The following table gives bulk modulus, elastic constant C11, lattice parameter a and maximum zone-centre phonon frequency without LO shift for 15 crystals of space group P-4m2 that contain tellurium. These are calculated values, obtained with LAMMPS at the Stillinger-Weber level.

| crystal | bulk modulus (GPa) | C11 (GPa) | a (Å) | max. phonon at Γ, no LO shift (cm⁻¹) |
|---|---|---|---|---|
| Zn2TeS | 89 | 159.1 | 4.0809 | 423.2 |
| ZnHgTeS | 67 | 99.0 | 4.1538 | 413.2 |
| Zn6Te5S | 62 | 98.9 | 4.2221 | 403.1 |
| Cd4TeS3 | 56 | 98.6 | 4.2069 | 376.8 |
| Zn3CdTe2Se2 | 61 | 98.4 | 4.2020 | 318.2 |
| Hg4TeS3 | 59 | 82.1 | 4.2132 | 343.7 |
| ZnCdTe2 | 48 | 81.9 | 4.4459 | 261.6 |
| Cd2TeS | 49 | 79.2 | 4.3166 | 362.4 |
| Hg4TeSeS2 | 55 | 76.2 | 4.2615 | 336.0 |
| Cd6Te5S | 45 | 76.1 | 4.4905 | 352.1 |
| ZnCd2HgTe4 | 45 | 74.5 | 4.5047 | 257.6 |
| ZnHg3Te4 | 45 | 70.1 | 4.4896 | 256.7 |
| Hg2TeS | 51 | 68.7 | 4.3241 | 332.4 |
| HgCdTe2 | 42 | 67.4 | 4.5750 | 193.6 |
| Hg4Te3Se | 44 | 66.6 | 4.4991 | 201.5 |

The highest bulk modulus belongs to Zn2TeS (89 GPa) and the lowest to HgCdTe2 (42 GPa). There is a general tendency for the lattice parameter a to be smaller where the bulk modulus is higher. This does not hold for every pair. Zn6Te5S has the higher bulk modulus (62 GPa against 56 GPa for Cd4TeS3), yet its lattice parameter a is larger: 4.2221 Å against 4.2069 Å.